### Worked example with crystals that contain selenium and their elastic constant C12 and mean nearest-neighbour distance

Each row of the table below is one of 8 crystals that contain selenium. The columns give the elastic constant C12 and mean nearest-neighbour distance, which we calculated with PET-MAD-S 1.6 in UPET 0.3.1.

```
crystal             C12 (GPa)  mean nearest-neighbour distance (Å)
MgHg2Te2Se (P3m1)          30                                 2.72
MgCdTeSe (P3m1)            32                                 2.66
AlCd2AgSe4 (I-42m)         44                                 2.49
Mg2SeS (P3m1)              42                                 2.49
Mg4CdSe2S3 (R3m)           44                                 2.49
CdAg2SiSe4 (I-4)           47                                 2.43
GaCuSe2 (I-42d)            52                                 2.42
InCuSeS (P-4)              54                                 2.39
```

Looking down the mean nearest-neighbour distance column, we found the largest value for MgHg2Te2Se (2.72 Å) and the smallest for InCuSeS (2.39 Å). The elastic constant C12 and the mean nearest-neighbour distance tended to move in opposite directions. Crystals whose elastic constant C12 was higher mostly had a mean nearest-neighbour distance that was smaller. Whether all of these crystals can be made was not something these calculations revealed. Some of them are found only on paper.